## Films with (100) faces: work function and mean nearest-neighbour distance

Given: the work function and mean nearest-neighbour distance of 9 films with (100) faces, as calculated with PBEsol in GPAW.

| crystal | crystal structure | film | work function (eV) | mean nearest-neighbour distance (Å) |
|---|---|---|---|---|
| LaLuInPd2(100) | – | 8 Å, La at the surface | 2.66 | 2.82 |
| TaAlGa2(100) | – | 8 Å, Al at the surface | 4.51 | 2.67 |
| WSiGe(100) | – | 8 Å, Ge at the surface | 4.91 | 2.58 |
| Ti2TaSi6(100) | – | 7 Å, Ta at the surface | 4.21 | 2.46 |
| Pt2SiGe(100) | Pmn2_1 | 5.5 Å | 4.89 | 2.41 |
| NiPtSiGe(100) | Pmn2_1 | 5.3 Å | 4.73 | 2.33 |
| Hf2TaC3(100) | C2/m | 13.6 Å | 3.69 | 2.20 |
| Be3Ni(100) | I4/mmm | 9.4 Å | 4.75 | 2.18 |
| YC2(100) | I4/mmm | 3.6 Å | 3.63 | 1.68 |

The largest mean nearest-neighbour distance belongs to LaLuInPd2(100), at 2.82 Å, and the smallest mean nearest-neighbour distance to YC2(100), at 1.68 Å. No clear link between work function and mean nearest-neighbour distance appears in these data. With almost equal work function, 3.69 eV for Hf2TaC3(100) and 3.63 eV for YC2(100), the two still differ clearly in mean nearest-neighbour distance, 2.20 Å against 1.68 Å.